### Computed mean nearest-neighbour distance and maximum zone-centre phonon frequency without LO shift of crystals that contain sodium

We consider 12 crystals that contain sodium. Their mean nearest-neighbour distance and maximum zone-centre phonon frequency without LO shift were computed in UPET at the PET-OMat-S level and are listed below.

```
crystal            mean nearest-neighbour distance (Å)  max. phonon at Γ, no LO shift (cm⁻¹)
NaCrTeS4 (P2/m)                                  2.531                                 323.2
Na5AgTe3 (P-62m)                                 2.957                                 192.0
NaInB2C2 (P-3m1)                                 2.006                                 887.5
NaLiZr4O8 (F-43m)                                2.170                                 544.7
Na3PO4 (I-42m)                                   1.849                                 954.3
NaVS2 (R-3m)                                     2.557                                 294.0
Na2BiSbTe4 (C2/m)                                3.160                                 146.1
NaYVO4 (I4mm)                                    2.002                                 675.7
CsNaGeAs2 (Ima2)                                 2.791                                 254.0
NaBiSe2 (P4/mmm)                                 2.903                                 202.3
Na3VAs2Cl2 (Fmm2)                                2.469                                 399.2
NaCrP2S7 (C2)                                    2.167                                 566.7
```

Among these crystals, the maximum zone-centre phonon frequency without LO shift of Na3PO4 is highest, namely 954.3 cm⁻¹. That of Na2BiSbTe4 is lowest, namely 146.1 cm⁻¹. Crystals with a larger mean nearest-neighbour distance tend to have a lower maximum zone-centre phonon frequency without LO shift. The rule is not strict. NaInB2C2 is an exception. Its mean nearest-neighbour distance is larger than that of NaYVO4 (2.006 Å against 2.002 Å). Yet its maximum zone-centre phonon frequency without LO shift, 887.5 cm⁻¹, is higher than that of NaYVO4, 675.7 cm⁻¹. Consider the 3 crystals that contain oxygen. Their mean maximum zone-centre phonon frequency without LO shift is 724.9 cm⁻¹. The remaining crystals average 362.8 cm⁻¹.